## Calculated formation energy, effective hole mass and band gap for crystals of space group R-3

Here are calculated values for 14 crystals of space group R-3, covering formation energy, effective hole mass and band gap, obtained with PBEsol using GPAW.

```
crystal    formation energy (eV/atom)  hole mass (mₑ)  band gap (eV)
ScInB2S6                        -0.78             0.6           1.24
ScCu3S3                         -0.86             0.4           0.93
Ca3MgTe8                        -0.87             0.8           1.58
Li3SbS3                         -0.94             1.0           2.00
ZrZnBr6                         -1.28             0.7           1.81
TiZnCl6                         -1.38             1.0           1.73
ZnGeO3                          -1.66             2.0           2.32
Ba2Hf7S16                       -1.67             1.2           1.44
Cd2SiGeO6                       -1.70             1.9           1.83
CaZnC2O6                        -1.92             2.2           4.04
SnSiO3                          -2.20             0.5           1.73
TiHgB2O6                        -2.22             1.0           2.22
HfCdB2O6                        -2.54             1.1           3.92
ScInB2O6                        -2.60             1.5           4.11
```

Crystals with a larger band gap tend to have a lower formation energy, though the trend is not strict. This does not hold for Li3SbS3 and Ba2Hf7S16: the band gap of Li3SbS3 is larger (2.00 eV compared with 1.44 eV), but its formation energy is higher, -0.94 eV/atom against -1.67 eV/atom. Likewise, the band gap of ZnGeO3 is larger than that of SnSiO3 (2.32 eV compared with 1.73 eV), although its formation energy (-1.66 eV/atom) is higher than the -2.20 eV/atom found for SnSiO3. Taking only the 7 crystals that contain oxygen, the average band gap is 2.88 eV, compared with 1.53 eV for those that do not. One thing to bear in mind is that PBEsol usually gives band gaps that are smaller than measured.